Overview of formation energy, mean nearest-neighbour distance and density in crystals that contain indium

For 11 crystals that contain indium, the table gives the formation energy, mean nearest-neighbour distance and density calculated with PBEsol in GPAW. Mean atomic masses in the table follow from the formulas and are not results of the calculations.

```
crystal      structure  formation energy (eV/atom)  mean nearest-neighbour distance (Å)  density (g/cm³)  mean atomic mass (u)
Sc2In         P6_3/mmc                       -0.44                                2.949            5.112                  68.2
ZrInC2            P2/m                        0.40                                2.323            7.263                  57.5
InAgAuPd         F-43m                       -0.25                                2.808           12.809                 131.5
Al5GaIn2As8       Imm2                       -0.34                                2.477            4.441                  64.6
InGe         NiAs type                        0.22                                2.875            6.605                  93.7
Na2InPb          F-43m                       -0.12                                3.257            5.744                  92.0
InSbS2           P-6m2                       -0.06                                2.679            4.989                  75.2
InSb             I-4m2                       -0.02                                2.999            7.427                 118.3
In2CuAsS2        I-4m2                       -0.38                                2.429            5.176                  72.0
AlInP2            P3m1                       -0.37                                2.427            3.705                  50.9
InBSeF4          F-43m                       -1.91                                1.858            5.011                  40.1
```

Mean atomic mass and mean nearest-neighbour distance tend to rise together here: a larger mean nearest-neighbour distance mostly comes with a higher mean atomic mass. One exception is Na2InPb: its mean nearest-neighbour distance is larger than that of InAgAuPd (3.257 Å against 2.808 Å), yet its mean atomic mass is lower (92.0 u against 131.5 u). Similarly, the mean nearest-neighbour distance of Sc2In (2.949 Å) is larger than that of InSbS2 (2.679 Å), and yet the mean atomic mass of Sc2In, 68.2 u, is lower than the 75.2 u of InSbS2. A similar mean nearest-neighbour distance does not imply a similar mean atomic mass: Sc2In and InSb have 2.949 Å and 2.999 Å, but 68.2 u and 118.3 u. The largest mean nearest-neighbour distance in the table belongs to Na2InPb (3.257 Å), the smallest to InBSeF4 (1.858 Å).